Calculations with PBE in CP2K 2026.2 have given us the mean nearest-neighbour distance and transverse speed of sound of 9 crystals of space group Cm, which are set out in the table below. It should be kept in mind that these calculations say nothing about whether every crystal listed can be synthesised, and some are known only from theory.

| crystal | mean nearest-neighbour distance (Å) | transverse speed of sound (km/s) |
|---|---|---|
| AlGaIn2Sb4 | 2.75 | 2.09 |
| Ga3In2As2P3 | 2.45 | 2.84 |
| Al3In2SbAs4 | 2.54 | 2.66 |
| Cs2Sn4Br5Cl5 | 2.87 | 1.15 |
| SiGe3Pb2 | 2.55 | 2.02 |
| Pb6Te2Se3S | 2.98 | 1.35 |
| Si4Ge5Sn | 2.44 | 3.43 |
| Pb6TeSe3S2 | 2.95 | 1.44 |
| Pb2SeS | 2.91 | 1.50 |

Looking across the table, the mean nearest-neighbour distance and the transverse speed of sound mostly move in opposite directions, so that a larger mean nearest-neighbour distance usually comes with a lower transverse speed of sound. Against this trend, Pb6TeSe3S2 combines a larger mean nearest-neighbour distance than Cs2Sn4Br5Cl5 (2.95 Å versus 2.87 Å) with a transverse speed of sound that is higher (1.44 km/s versus 1.15 km/s). Among these crystals, Si4Ge5Sn has the highest transverse speed of sound, at 3.43 km/s, while Cs2Sn4Br5Cl5 has the lowest, at 1.15 km/s.